**Table of maximum atomic spin moment and formation energy for crystals of space group I4/mmm**

For 17 crystals of space group I4/mmm, the maximum atomic spin moment and formation energy were calculated with PBE in VASP and are given in the table. Mean atomic masses are taken from the chemical formula and are not results of the calculations.

| crystal | max. spin moment of an atom (μB) | mean atomic mass (u) | formation energy (eV/atom) |
|---|---|---|---|
| VZn4Be8 | 0.0 | 30 | -0.01 |
| K3Mn2Cl7 | 4.5 | 40 | -1.56 |
| Ti2Cr2Ni4Si7 | 0.0 | 42 | -0.49 |
| V4Ni4Si7 | 0.3 | 42 | -0.51 |
| Fe14CoNiN4 | 2.9 | 48 | -0.04 |
| Cr6Co16Si7 | 2.6 | 50 | -0.24 |
| Zr3Ni4Si6 | 0.0 | 52 | -0.73 |
| Nd2FeO4 | 3.0 | 58 | -2.62 |
| CaZn8Cr4 | 2.5 | 59 | 0.12 |
| Cr4Ga7Co4 | 3.2 | 62 | -0.03 |
| VFe2Sn | 1.5 | 70 | -0.05 |
| Zr4Co4Ge7 | 0.0 | 74 | -0.62 |
| GdFe2Ge2 | 6.8 | 83 | -0.45 |
| ZrMn4In8 | 3.1 | 95 | 0.13 |
| Ce2BiO2 | 0.6 | 104 | -2.60 |
| PrPd2Sb2 | 2.2 | 119 | -0.78 |
| CoIr2Sn7 | 0.0 | 127 | -0.17 |

No systematic connection between the maximum atomic spin moment and the formation energy can be made out from the values listed. The 4 crystals that contain iron have a mean maximum atomic spin moment of 3.5 μB, the others one of 1.5 μB.